Results for crystals that contain silver: volume per atom and density

This table holds calculated volume per atom and density for 14 crystals that contain silver. The calculations used SG4 and were run in VASP. Unlike the other columns, the mean atomic mass follows from the formula alone and needs no calculation.

```json
[
  {"crystal": "AgAu", "structure": "P4/mmm", "volume per atom (Å³)": 16.897, "mean atomic mass (u)": 152.42, "density (g/cm³)": 15.0},
  {"crystal": "AgAu", "structure": "P4/nmm", "volume per atom (Å³)": 16.880, "mean atomic mass (u)": 152.42, "density (g/cm³)": 15.0},
  {"crystal": "AgPd", "structure": "P4/mmm", "volume per atom (Å³)": 15.499, "mean atomic mass (u)": 107.15, "density (g/cm³)": 11.5},
  {"crystal": "In3AgSb2Se2", "structure": "P-4m2", "volume per atom (Å³)": 30.832, "mean atomic mass (u)": 106.72, "density (g/cm³)": 5.7},
  {"crystal": "CuAg7", "structure": "Fm-3m", "volume per atom (Å³)": 16.071, "mean atomic mass (u)": 102.33, "density (g/cm³)": 10.6},
  {"crystal": "Nb3Ag4", "structure": "I4/mmm", "volume per atom (Å³)": 17.135, "mean atomic mass (u)": 101.46, "density (g/cm³)": 9.8},
  {"crystal": "Al2InAgTe4", "structure": "I-4", "volume per atom (Å³)": 28.473, "mean atomic mass (u)": 98.38, "density (g/cm³)": 5.7},
  {"crystal": "ZrZnAg2Se4", "structure": "I-42m", "volume per atom (Å³)": 25.480, "mean atomic mass (u)": 86.03, "density (g/cm³)": 5.6},
  {"crystal": "In2Ni3Ag", "structure": "P6/mmm", "volume per atom (Å³)": 16.425, "mean atomic mass (u)": 85.60, "density (g/cm³)": 8.7},
  {"crystal": "In3AgP2Se2", "structure": "P-4m2", "volume per atom (Å³)": 26.268, "mean atomic mass (u)": 84.03, "density (g/cm³)": 5.3},
  {"crystal": "In3AgSe2N2", "structure": "P-4m2", "volume per atom (Å³)": 20.546, "mean atomic mass (u)": 79.79, "density (g/cm³)": 6.4},
  {"crystal": "AlAgSe2", "structure": "P-4m2", "volume per atom (Å³)": 23.983, "mean atomic mass (u)": 73.20, "density (g/cm³)": 5.1},
  {"crystal": "AlAgSeS", "structure": "I2_12_12_1", "volume per atom (Å³)": 22.154, "mean atomic mass (u)": 61.47, "density (g/cm³)": 4.6},
  {"crystal": "AlAgS2", "structure": "P-4m2", "volume per atom (Å³)": 20.559, "mean atomic mass (u)": 49.74, "density (g/cm³)": 4.0}
]
```

The largest volume per atom in the table belongs to In3AgSb2Se2 (30.832 Å³), the smallest to AgPd (15.499 Å³). Crystals with a higher density mostly have a smaller volume per atom. An exception to this is In3AgSb2Se2. Its density (5.7 g/cm³) is higher than that of AlAgS2 (4.0 g/cm³), yet its volume per atom (30.832 Å³) is larger than the 20.559 Å³ of AlAgS2. Density is mean atomic mass over volume per atom, so In3AgSb2Se2 can be denser than AlAgS2 while taking more room per atom. Its atoms are heavier on average, 106.72 u against 49.74 u. The 6 crystals that contain selenium have a mean volume per atom of 24.877 Å³, the others a mean of 18.492 Å³.